I calculated the formation energy, density and mean nearest-neighbour distance of 9 crystals that contain bismuth with r2SCAN, using VASP, and collect the results in the table below. The mean atomic mass is given for reference and comes from the chemical formula, not from any calculation.

| crystal | structure | formation energy (eV/atom) | density (g/cm³) | mean nearest-neighbour distance (Å) | mean atomic mass (u) |
|---|---|---|---|---|---|
| Cs2AgBiI4Br2 | I4/mmm | −1.24 | 4.950 | 3.17 | 125.0 |
| Ge2Bi2S5 | Cm | −0.28 | 5.250 | 2.51 | 80.4 |
| K2Pb3Bi | R-3m | −0.32 | 7.072 | 3.50 | 151.5 |
| NaHf2BiO6 | P4mm | −2.91 | 8.202 | 2.10 | 68.5 |
| LaPb2BiO6 | R-3 | −1.79 | 8.571 | 2.23 | 85.8 |
| V3BiSb | R-3m | −0.02 | 8.791 | 2.68 | 96.7 |
| Nb12Bi3Sb | Fm-3 | −0.12 | 10.199 | 2.73 | 116.5 |
| Ru4BiP | P4mm | 0.21 | 11.168 | 2.39 | 107.4 |
| Au12Bi3Sb | Fmm2 | 0.05 | 15.502 | 2.87 | 194.5 |

The calculated formation energy is lowest for NaHf2BiO6, with −2.91 eV/atom, and highest for Ru4BiP, with 0.21 eV/atom. As a rule, though not without exception, a crystal with a higher density also has a higher formation energy here. This does not hold for LaPb2BiO6 and Ge2Bi2S5. Although LaPb2BiO6 has the higher density (8.571 g/cm³ against 5.250 g/cm³), its formation energy (−1.79 eV/atom) is lower than that of Ge2Bi2S5 (−0.28 eV/atom). A further exception is found for NaHf2BiO6 and Cs2AgBiI4Br2: NaHf2BiO6 has the higher density (8.202 g/cm³ against 4.950 g/cm³), yet its formation energy of −2.91 eV/atom is lower than the −1.24 eV/atom of Cs2AgBiI4Br2.

Calculations of this kind do not show whether all of these crystals can be made, and some of them exist only on paper.